Calculated volume per atom and density for crystals of space group R-3m that contain arsenic

Using VASP 6.6.1 with PBEsol, volume per atom and density were calculated for 7 crystals of space group R-3m that contain arsenic. The table gives the results. The mean atomic mass is not a calculated result. It follows directly from the formula.

```
crystal   mean atomic mass (u)  volume per atom (Å³)  density (g/cm³)
KZr4As3                     79                  25.1              5.2
KAsH6                       15                  11.4              2.2
SbAs                        98                  23.9              6.8
CaZrAs2                     70                  22.3              5.2
La2ScAs3                    91                  25.4              6.0
B6As                        20                   9.2              3.6
In3SbAs4                    96                  22.9              7.0
```

The mean atomic mass mostly follows the density: the higher the one, the higher the other, with some exceptions. Compare In3SbAs4 with SbAs. The density of In3SbAs4 is 7.0 g/cm³, that of SbAs 6.8 g/cm³, and yet the mean atomic mass of In3SbAs4 (96 u) is lower than that of SbAs (98 u). Of all entries, In3SbAs4 has the highest density (7.0 g/cm³) and KAsH6 the lowest (2.2 g/cm³).